### Data set on crystals of two elements: density and volume per atom

In the table, 11 crystals of two elements are listed together with their density and volume per atom, obtained from SevenNet-0 calculations performed in SevenNet. Unlike the other columns, the mean atomic mass is obtained directly from the composition.

| crystal | structure | mean atomic mass (u) | density (g/cm³) | volume per atom (Å³) |
|---|---|---|---|---|
| AlF3 | R-3c | 20.99 | 3.009 | 11.59 |
| GeS2 | I-42d | 45.58 | 3.019 | 25.08 |
| Si3N4 | P6_3/m | 20.04 | 3.130 | 10.63 |
| Al2Ni | antifluorite | 37.55 | 4.196 | 14.86 |
| NbCo3 | P6_3/mmc | 67.43 | 9.255 | 12.10 |
| NbMo3 | C2/m | 95.19 | 9.607 | 16.45 |
| CoPd | P3m1 | 82.68 | 10.134 | 13.55 |
| La3Au4 | R-3 | 172.09 | 10.935 | 26.13 |
| Ga3Pt2 | P-3m1 | 119.87 | 11.700 | 17.01 |
| WP | WC type | 107.41 | 12.135 | 14.70 |
| ZrOs | CsCl type | 140.73 | 13.085 | 17.86 |

In general, the density is higher where the mean atomic mass is higher. A counterexample is La3Au4, whose mean atomic mass (172.09 u) is higher than that of WP (107.41 u) but whose density (10.935 g/cm³) is lower than the value for WP (12.135 g/cm³). La3Au4 is less dense than WP despite its heavier atoms. This follows from the larger volume per atom of La3Au4, 26.13 Å³ against 14.70 Å³. The densities range from 3.009 g/cm³ for AlF3 to 13.085 g/cm³ for ZrOs.